### Mean nearest-neighbour distance and band gap for a set of crystals that contain sulfur

For 21 crystals that contain sulfur, the mean nearest-neighbour distance and band gap were calculated with PBE using VASP 6.6.1. The values are given below. Unlike the other columns, the mean atomic mass is taken from the formula rather than from the calculations.

| crystal | mean nearest-neighbour distance (Å) | mean atomic mass (u) | band gap (eV) |
|---|---|---|---|
| Mg8SeS7 (P3m1) | 2.471 | 31 | 2.615 |
| Mg3ZnSe2S2 (Cm) | 2.455 | 45 | 2.255 |
| Ba4SeS3 (Pm-3m) | 3.244 | 91 | 2.167 |
| KAuS5 (Ibam) | 2.304 | 57 | 1.788 |
| SiSnS4 (Fmm2) | 2.234 | 46 | 1.710 |
| MgCd3S4 (P-43m) | 2.507 | 61 | 1.571 |
| Zn2CdS3 (I-4m2) | 2.400 | 57 | 1.541 |
| PtS2 (Fd-3m) | 2.401 | 86 | 1.324 |
| Cd5HgSe4S2 (P3m1) | 2.629 | 95 | 0.257 |
| TaPbS2 (P6_3/mmc) | 2.604 | 113 | 0.000 |
| AuSbS2 (R-3m) | 2.741 | 96 | 0.000 |
| Zr3HfS8 (R-3m) | 2.699 | 59 | 0.000 |
| Cd2Sn2TeSeS2 (Pmm2) | 2.823 | 92 | 0.000 |
| ZrVS8 (P422) | 2.228 | 40 | 0.000 |
| Cr2FeS4 (spinel) | 2.341 | 41 | 0.000 |
| TiNb3S8 (C2/m) | 2.411 | 49 | 0.000 |
| PdS2 (I4_1/amd) | 2.347 | 57 | 0.000 |
| Sn4Te2SeS (Pmm2) | 2.985 | 105 | 0.000 |
| LiNbSO (P222_1) | 2.109 | 37 | 0.000 |
| Cd6Te3Se2S (C2) | 2.761 | 104 | 0.000 |
| CuSbS2 (C2/m) | 2.563 | 62 | 0.000 |

Of all entries, Ba4SeS3 has the largest mean nearest-neighbour distance, at 3.244 Å, while LiNbSO has the smallest mean nearest-neighbour distance, at 2.109 Å. On the whole, mean atomic mass increases along with mean nearest-neighbour distance: where the mean nearest-neighbour distance is larger, the mean atomic mass is usually higher too. An exception is found for Mg8SeS7 and KAuS5: Mg8SeS7 has the larger mean nearest-neighbour distance of the two (2.471 Å against 2.304 Å), yet its mean atomic mass is lower (31 u against 57 u).